The following table gives the band gaps of 12 crystals of four elements, as calculated in PySCF with HSE06. The structures used here come from an earlier relaxation with PBEsol. No calculation was needed for the mean atomic mass, since it follows from the formula.

```
crystal,structure,mean atomic mass (u),band gap (eV)
Pb3TeSeS,P3m1,143.37,0.85
Cd4Te2SeS,P3m1,101.98,0.73
Cd4TeSe2S,P3m1,95.91,0.65
ZrGePb2N4,Cm,79.29,2.41
KSr2AsBr2,P-6m2,74.84,1.07
GaInAsP,P3m1,72.61,0.76
AlSbAsP,P3m1,63.66,0.00
AlGaSbP,P3m1,62.36,0.00
K2GePbO4,C2,52.75,3.87
Al4SbAs2P,P3m1,51.31,1.15
K2GeSnO4,C2,41.69,3.52
Al3AsPN,P3m1,33.47,0.00
```

The mean band gap is 3.27 eV for the 3 crystals that contain germanium, and 0.58 eV for all the others. No consistent pattern links the band gap to the mean atomic mass here.